Below are 9 films with (100) faces with their band gap, ionisation energy and electron affinity, each calculated in VASP using r2SCAN. Structure relaxation precedes these calculations and uses PBEsol.

| crystal | crystal structure | film | band gap (eV) | ionisation energy (eV) | electron affinity (eV) |
|---|---|---|---|---|---|
| La2Si3N4O3(100) | P-42_1m | 11.7 Å | 2.3 | 4.15 | 1.9 |
| HfO2(100) | P4_2/nmc | 5.3 Å | 3.0 | 4.83 | 1.8 |
| Si3C(100) | Pmn2_1 | 6.7 Å | 0.2 | 4.84 | 4.6 |
| Al2In3P5(100) | I-4m2 | 6.1 Å | 0.6 | 5.44 | 4.8 |
| Al2GaAsP2(100) | Imm2 | 11.7 Å | 1.4 | 5.73 | 4.3 |
| Cd5TeSe2S2(100) | Imm2 | 8.6 Å | 2.0 | 5.99 | 4.0 |
| AlPS4(100) | I-4 | 11.1 Å | 2.3 | 6.76 | 4.5 |
| AgIO4(100) | I-42m | 13.0 Å | 0.4 | 6.86 | 6.5 |
| LaNbSi2O8(100) | I-4m2 | 10.3 Å | 2.8 | 7.24 | 4.5 |

As a rule, where the band gap is larger, the electron affinity is smaller. Not every pair follows the rule. The band gap of LaNbSi2O8(100) is larger than that of Cd5TeSe2S2(100), 2.8 eV against 2.0 eV, yet its electron affinity, 4.5 eV, is larger than that of Cd5TeSe2S2(100), 4.0 eV. The largest electron affinity belongs to AgIO4(100) (6.5 eV), the smallest to HfO2(100) (1.8 eV).